**Calculated minimum direct gap and effective electron mass for crystals with the cubic perovskite structure**

For 7 crystals with the cubic perovskite structure, we compute the minimum direct gap and effective electron mass with LDA (VWN), using FLEUR, and collect the results in the table below. Before these calculations, we relax the crystal structures with r2SCAN.

| crystal | minimum direct gap (eV) | electron mass (mₑ) |
|---|---|---|
| YAlO3 | 3.39 | 0.45 |
| CsPbI3 | 1.31 | 0.16 |
| CsCdBr3 | 0.84 | 0.12 |
| CsGeBr3 | 0.58 | 0.12 |
| CsPbBr3 | 1.53 | 0.20 |
| CsHgF3 | 2.48 | 0.31 |
| CsSnBr3 | 0.44 | 0.10 |

- Crystals with a larger minimum direct gap tend to have a larger effective electron mass as well.
- The series CsGeBr3 0.12 mₑ, CsSnBr3 0.10 mₑ, CsPbBr3 0.20 mₑ replaces one element by the next one down its group, yet the effective electron mass does not change in one direction throughout.
- Of all the crystals here, YAlO3 shows the largest effective electron mass, at 0.45 mₑ, while CsSnBr3 shows the smallest effective electron mass, at 0.10 mₑ.
- For the effective electron mass, we find a mean of 0.14 mₑ among the 4 crystals that contain bromine and a mean of 0.31 mₑ among the others.